Using the unnamed code with PBE, we computed the maximum zone-centre phonon frequency without LO shift and mean nearest-neighbour distance of 15 crystals of space group P-6m2, and the table reports the results.

| crystal | max. phonon at Γ, no LO shift (cm⁻¹) | mean nearest-neighbour distance (Å) |
|---|---|---|
| SiGe3 | 444 | 2.4386 |
| Mn6PtIr | 310 | 2.4335 |
| Pb6TeSe4S | 183 | 3.0252 |
| Nb3SiC2N2 | 704 | 2.1405 |
| YGaIn2O6 | 651 | 2.1033 |
| Ru6WMo | 235 | 2.6963 |
| Ca2BrCl3 | 278 | 2.7000 |
| La2BeSb2Te | 727 | 2.7670 |
| CsBa2AsBr2 | 152 | 3.4413 |
| Ge2SnC | 605 | 2.1836 |
| Mg2BrCl3 | 330 | 2.4703 |
| TaW2N3 | 484 | 2.2084 |
| SiGe | 469 | 2.4186 |
| TiMo2N3 | 590 | 2.1601 |
| Ba2AuPtAs2 | 166 | 2.8645 |

Crystals with a higher maximum zone-centre phonon frequency without LO shift tend to have a smaller mean nearest-neighbour distance, although the trend is not strict. La2BeSb2Te runs against this trend. Its maximum zone-centre phonon frequency without LO shift is higher than that of SiGe (727 cm⁻¹ against 469 cm⁻¹), yet its mean nearest-neighbour distance is larger (2.7670 Å against 2.4186 Å). The mean nearest-neighbour distance ranges from 2.1033 Å for YGaIn2O6 to 3.4413 Å for CsBa2AsBr2.